# Computed density and volume per atom for crystals of three elements

The table holds 13 crystals of three elements. It lists their density and volume per atom. The chgnet package was used to compute these with CHGNet 0.3.0. Mean atomic mass is taken from the formula. It is not part of the computed results.

<table>
<tr><th>crystal</th><th>structure</th><th>density (g/cm³)</th><th>volume per atom (Å³)</th><th>mean atomic mass (u)</th></tr>
<tr><td>SrAl4O7</td><td>C2/c</td><td>3.15</td><td>13.496</td><td>26</td></tr>
<tr><td>Mg4Zn3O7</td><td>R3m</td><td>4.88</td><td>9.858</td><td>29</td></tr>
<tr><td>TiGeO4</td><td>Cmmm</td><td>5.01</td><td>10.199</td><td>31</td></tr>
<tr><td>SrTiO3</td><td>Amm2</td><td>4.93</td><td>12.352</td><td>37</td></tr>
<tr><td>ZrTi2N3</td><td>C2/m</td><td>6.02</td><td>10.522</td><td>38</td></tr>
<tr><td>SiSn3O8</td><td>Cmmm</td><td>6.24</td><td>11.364</td><td>43</td></tr>
<tr><td>NbCrN2</td><td>Pmm2</td><td>7.31</td><td>9.822</td><td>43</td></tr>
<tr><td>MnFe3Ni4</td><td>P2/m</td><td>8.43</td><td>11.262</td><td>57</td></tr>
<tr><td>Nd2FeO4</td><td>I4/mmm</td><td>7.05</td><td>13.735</td><td>58</td></tr>
<tr><td>WMoSi4</td><td>Cmme</td><td>7.96</td><td>13.640</td><td>65</td></tr>
<tr><td>W3Mo2Si10</td><td>Fmmm</td><td>8.31</td><td>13.644</td><td>68</td></tr>
<tr><td>Cd8SeS7</td><td>P2/m</td><td>5.81</td><td>21.470</td><td>75</td></tr>
<tr><td>HfMoSi</td><td>Pnma</td><td>9.99</td><td>16.763</td><td>101</td></tr>
</table>

Cd8SeS7 has the largest volume per atom in the table, at 21.470 Å³. NbCrN2 has the smallest, at 9.822 Å³. Crystals with a larger volume per atom mostly have a higher mean atomic mass as well. This is a tendency, not a strict rule. SrAl4O7 and NbCrN2 go against this tendency. SrAl4O7 has the larger volume per atom, 13.496 Å³ against 9.822 Å³. Yet its mean atomic mass is lower, 26 u against 43 u. SrAl4O7 has a volume per atom of 13.496 Å³, and W3Mo2Si10 one of 13.644 Å³. These are nearly equal. The mean atomic mass is 26 u for SrAl4O7 but 68 u for W3Mo2Si10.